**Change in volume per atom and distance to the site's neighbours across point defects in crystals that contain copper**

The table below lists the change in volume per atom and distance to the site's neighbours of 8 point defects in crystals that contain copper, calculated with PBE in the unnamed code.

| crystal | crystal structure | defect | change in volume (%) | mean distance to neighbours (Å) |
|---|---|---|---|---|
| ZnCuO2 | P-4m2 | Al-doped, cell of 32 atoms | -0.69 | 1.7950 |
| CdCu2SnS4 | I-42m | P-doped, cell of 32 atoms | 0.00 | 2.3816 |
| SrCu4As2 | R-3m | Se-doped, cell of 28 atoms | 0.38 | 2.5282 |
| Cu3Se2S | Cmcm | Cl-doped, cell of 36 atoms | 0.58 | 2.5479 |
| LaCuO2 | R-3m | 12.5% Zn | 0.59 | 1.8736 |
| GaCuS2 | Cm | 11.1% Mg, −1% biaxial strain in the (10-10) plane | 1.66 | 2.4325 |
| BaCu | P6_3/mmc | 25% Pd | 1.69 | 2.6129 |
| FeCu2GeS4 | I-42m | Sb-doped, cell of 32 atoms | 2.16 | 2.5496 |

The change in volume per atom is largest for Sb-doped FeCu2GeS4, where it reaches 2.16 %, and smallest for Al-doped ZnCuO2, where it comes to -0.69 %. On the whole, crystals with a larger change in volume per atom also tend to have a larger distance to the site's neighbours, although the trend is not without exceptions. The tendency does not hold for LaCuO2 with 12.5% Zn and Se-doped SrCu4As2. With a larger change in volume per atom (0.59 % against 0.38 %), LaCuO2 with 12.5% Zn still has a smaller distance to the site's neighbours (1.8736 Å against 2.5282 Å).